Table of minimum optical phonon frequency and lattice parameter c for crystals of space group P3_121

Calculations with PBE in GPAW supplied the minimum optical phonon frequency and lattice parameter c shown below for 7 crystals of space group P3_121.

```
crystal  min. optical phonon at Γ (cm⁻¹)  c (Å)
BeBr2                                 30   7.13
BeCl2                                 50   6.61
Te                                    82   5.94
SiO2                                 114   5.52
BeF2                                  85   5.30
Se                                    91   5.06
BeH2                                 237   4.58
```

Of the crystals listed, BeH2 has the highest minimum optical phonon frequency, at 237 cm⁻¹, and BeBr2 the lowest, at 30 cm⁻¹. The minimum optical phonon frequency and the lattice parameter c broadly move in opposite directions: where the former is higher, the latter is usually smaller. Compared with BeF2, SiO2 has the higher minimum optical phonon frequency (114 cm⁻¹ against 85 cm⁻¹) and yet the larger lattice parameter c (5.52 Å against 5.30 Å). In the series BeF2 85 cm⁻¹, BeCl2 50 cm⁻¹, BeBr2 30 cm⁻¹, only one element changes, moving down a group, and the minimum optical phonon frequency falls at each step.